### Exercise: comparing lattice parameter b, volume per atom and lattice parameter c across crystals of space group Cmmm that contain selenium

Using LDA as implemented in SIESTA, the lattice parameter b, volume per atom and lattice parameter c were calculated for 8 crystals of space group Cmmm that contain selenium. The results are shown below.

```
crystal    b (Å)  volume per atom (Å³)   c (Å)
TaSeO       9.00                 15.91  3.2089
GeSnSe2O2   9.01                 17.23  3.5906
NbCrSe4     8.60                 21.31  3.5186
Hf3TiSe8   13.01                 21.62  4.8427
HfTiSe4     8.83                 23.26  3.6155
TiSnSe4     8.73                 24.34  3.8725
HfSnSe4     8.93                 25.77  3.9353
ZrSnSe4     8.99                 26.15  3.9362
```

Looking down the lattice parameter c column, the largest value belongs to Hf3TiSe8 (4.8427 Å) and the smallest to TaSeO (3.2089 Å). As a rule, the volume per atom and the lattice parameter c rise together here, although the rule need not hold for every pair. Not every pair follows this. Although TiSnSe4 has a larger volume per atom than Hf3TiSe8 (24.34 Å³ against 21.62 Å³), its lattice parameter c is smaller (3.8725 Å against 4.8427 Å).

LDA usually gives volumes slightly smaller than measured, and so densities slightly too high.